Films that contain indium: surface energy and mean nearest-neighbour distance

The table below lists the surface energy and mean nearest-neighbour distance of 12 films that contain indium, all calculated with PET-OMAD-S in UPET.

```
crystal	crystal structure	film	surface energy (J/m²)	mean nearest-neighbour distance (Å)
Sc2AlInN4(010)	C2/m	6.4 Å	2.2	2.01
YInN2(11-20)	R-3m	6.9 Å	1.9	2.21
InAlN2(11-20)	P3m1	8.3 Å	1.4	1.95
InCuO2(10-10)	R-3m	5.7 Å	1.3	1.86
AlIn4As3P2(100)	C2	18.7 Å	0.9	2.51
Ga2InP3(110)	Cmc2_1	7.8 Å	0.7	2.34
Ga2InAs2P(100)	I-4m2	6.1 Å	0.7	2.44
Al2In3P5(11-20)	R3m	4.1 Å	0.7	2.38
BaAl2In2(010)	Imm2	7.1 Å	0.6	2.91
InAg(11-20)	P3m1	9.4 Å	0.5	2.78
Al3InBi3As(010)	Cm	6.6 Å	0.4	2.63
In2AsN(11-20)	R3m	7.7 Å	0.4	2.25
```

There is a general tendency in the table for a larger mean nearest-neighbour distance to go along with a lower surface energy. One exception is AlIn4As3P2(100). Its mean nearest-neighbour distance of 2.51 Å is larger than the 2.25 Å of In2AsN(11-20), but its surface energy, at 0.9 J/m², is higher than that of In2AsN(11-20), at 0.4 J/m². The largest mean nearest-neighbour distance belongs to BaAl2In2(010) (2.91 Å), while InCuO2(10-10) has the smallest (1.86 Å).